# Computed elastic constants C44 of crystals that contain zinc

We run SevenNet with SevenNet-l3i5 on 18 crystals that contain zinc and report their calculated elastic constants C44 in the table. We derive the mean atomic mass from the formula, not from the calculations.

| crystal | C44 (GPa) | mean atomic mass (u) |
|---|---|---|
| Mg8ZnCdO10 (R-3m) | 72 | 26.6 |
| MgZn3Si4N8 (R-3m) | 27 | 27.8 |
| MgZn3GeO6 (R3m) | 40 | 35.4 |
| Mg3Zn4CdO8 (R-3m) | 49 | 35.9 |
| ZnCu3O4 (Pm-3m) | 67 | 40.0 |
| ZrZnO3 (R3c) | 54 | 40.9 |
| Mg3Zn2Se2S3 (R3m) | 15 | 45.8 |
| ZnS (zinc blende) | 42 | 48.7 |
| Zn7Se5S2 (R3m) | 20 | 65.5 |
| Zn5Hg2SeS6 (R3m) | 17 | 71.4 |
| ZnCu2GeSe4 (I-4) | 28 | 72.6 |
| Zn2Fe3Au (P-3m1) | 18 | 82.5 |
| ZnPbS2 (R-3m) | 16 | 84.2 |
| LiZn2Tl (I4/mmm) | 0 | 85.5 |
| ScZn2AuPd4 (R-3m) | 7 | 99.8 |
| Zn2Cd2Te3Se (R3m) | 13 | 102.2 |
| Zn2CdHg3Se6 (P3m1) | 12 | 109.9 |
| ZnAu (CsCl type) | 9 | 131.2 |

- Mg8ZnCdO10 shows the highest elastic constant C44 in the table (72 GPa), while LiZn2Tl shows the lowest (0 GPa).
- Where the elastic constant C44 is higher, the mean atomic mass is usually lower.
- ZrZnO3 and MgZn3Si4N8 run against this tendency: ZrZnO3 has the higher elastic constant C44 of the two (54 GPa against 27 GPa), yet its mean atomic mass, 40.9 u, is higher than that of MgZn3Si4N8, 27.8 u.
- The tendency also fails for ZnCu2GeSe4 and Mg3Zn2Se2S3. Here ZnCu2GeSe4 reaches 28 GPa in elastic constant C44 against 15 GPa for Mg3Zn2Se2S3, so its elastic constant C44 is higher, yet its mean atomic mass is higher, with 72.6 u against 45.8 u.
- Splitting the table, we find a mean elastic constant C44 of 56 GPa for the 5 crystals that contain oxygen and of 17 GPa for all others.

The calculations do not tell whether each of these crystals can actually be made. Some of them exist only on paper.